Films that contain aluminium: mean nearest-neighbour distance and surface energy

Here are 6 films that contain aluminium with their mean nearest-neighbour distance and surface energy. The values were calculated with SevenNet-l3i5, using SevenNet 0.13.0.

| crystal | crystal structure | film | mean nearest-neighbour distance (Å) | surface energy (J/m²) |
|---|---|---|---|---|
| AlSb(110) | zinc blende | 13.1 Å | 2.67 | 0.475 |
| AlNi(110) | CsCl type | 4.1 Å | 2.42 | 1.447 |
| Sc2Al2InN5(100) | C2/m | 8.8 Å | 2.02 | 2.092 |
| AlAg(11-20) | WC type | 8.8 Å | 2.68 | 0.894 |
| GaAlAs2(11-20) | R3m | 8.0 Å | 2.46 | 0.606 |
| AlGaBi2(11-20) | P3m1 | 8.9 Å | 2.73 | 0.307 |

On the whole, the mean nearest-neighbour distance goes down as the surface energy goes up: where the surface energy is higher, the mean nearest-neighbour distance is mostly smaller. An example that does not fit is AlAg(11-20), whose surface energy of 0.894 J/m² is higher than the 0.475 J/m² of AlSb(110), while its mean nearest-neighbour distance, at 2.68 Å, is larger than the 2.67 Å of AlSb(110). Of the crystals in the table, Sc2Al2InN5(100) has the highest surface energy (2.092 J/m²) and AlGaBi2(11-20) the lowest surface energy (0.307 J/m²).